# Reading a table of maximum atomic spin moment, formation energy and band gap on the k-point mesh for crystals that contain chromium

We calculated the maximum atomic spin moment, formation energy and band gap on the k-point mesh of 10 crystals that contain chromium with PBE+U, running the calculations in VASP. The table gathers the results. Gaps under 0.1 eV are given as zero.

```
crystal     structure  max. spin moment of an atom (μB)  formation energy (eV/atom)  gap on the k-point mesh (eV)
ScCrO3           Pnma                              2.91                       -3.13                          2.68
Na4Cr3FeO8         C2                              4.27                       -2.15                          2.64
Na2TaCr3O8       R-3m                              2.99                       -2.53                          2.61
CrTeO3F        P2_1/c                              2.93                       -2.12                          2.51
ZrCr2O5          Cmcm                              2.95                       -2.88                          2.01
V6Cr2CoO18        P-1                              2.92                       -2.27                          1.30
Sr4CrO6          C2/c                              2.10                       -2.85                          1.09
La3CrSnO8        Cmcm                              1.06                       -3.06                          0.85
Ba3TaCrO7        I4mm                              2.90                       -3.14                          0.70
Sr2VCrO5         Ima2                              2.92                       -2.71                          0.37
```

In this table, maximum atomic spin moment and formation energy tend to move in the same direction, with a larger maximum atomic spin moment in most cases pairing with a higher formation energy. The trend breaks for ZrCr2O5 and V6Cr2CoO18: ZrCr2O5 has a larger maximum atomic spin moment (2.95 μB, against 2.92 μB for V6Cr2CoO18), but the formation energy of ZrCr2O5 is lower, at -2.88 eV/atom against -2.27 eV/atom. ScCrO3 and Sr4CrO6 break the trend as well: ScCrO3 has the larger maximum atomic spin moment (2.91 μB against 2.10 μB), yet its formation energy of -3.13 eV/atom is lower than the -2.85 eV/atom of Sr4CrO6. ScCrO3 and CrTeO3F have nearly the same maximum atomic spin moment, 2.91 μB and 2.93 μB, but clearly different formation energy: -3.13 eV/atom against -2.12 eV/atom. The largest maximum atomic spin moment belongs to Na4Cr3FeO8 (4.27 μB), the smallest to La3CrSnO8 (1.06 μB).